For 8 point defects in crystals that contain indium, we calculated the outward shift of the neighbours, defect formation energy and maximum shift of a host atom with r2SCAN, using VASP 6.6.1. The results are collected in the table.

\begin{tabular}{lrrrrr}
\hline
crystal & crystal structure & defect & mean outward shift of neighbours (Å) & defect formation energy (eV) & max. shift of a host atom (Å) \\
\hline
Y3InC & Pm-3m & Y-on-In antisite, cell of 35 atoms & 0.1 & 4.0 & 0.066 \\
RbIn6Au4 & P-6m2 & Au-on-In antisite (11-fold site), cell of 33 atoms & 0.0 & 0.3 & 0.128 \\
GaInN2 & P3m1 & N vacancy (next to 1 Ga and 3 In), cell of 35 atoms & -0.1 & 1.9 & 0.164 \\
Al5InN6 & R3 & Al vacancy (site 2 of 3), cell of 23 atoms & 0.2 & 9.6 & 0.219 \\
Al5InP6 & C222 & In-on-P antisite (next to 4 Al), cell of 24 atoms & 0.2 & 4.2 & 0.236 \\
ScAlIn2O6 & R3 & Al-on-In antisite (site 2 of 2), cell of 40 atoms & -0.2 & -3.1 & 0.248 \\
InBP2 & R3m & B-on-P antisite (4-fold site), cell of 28 atoms & -0.1 & 1.3 & 0.251 \\
In6AsP5 & C222 & P vacancy (site 2 of 3), cell of 23 atoms & -0.2 & 2.8 & 0.394 \\
\hline
\end{tabular}

Crystals with a higher defect formation energy tend to have a larger outward shift of the neighbours as well. Not every pair fits. Take the P vacancy in In6AsP5 (defect formation energy 2.8 eV, outward shift of the neighbours −0.2 Å) and the Au-on-In antisite in RbIn6Au4 (defect formation energy 0.3 eV, outward shift of the neighbours 0.0 Å): the P vacancy in In6AsP5 has the higher defect formation energy, yet its outward shift of the neighbours is smaller. The defect formation energy ranges from −3.1 eV for the Al-on-In antisite in ScAlIn2O6 to 9.6 eV for the Al vacancy in Al5InN6.

In these calculations the defects are neutral, and the energies assume that atoms are exchanged with the pure elements.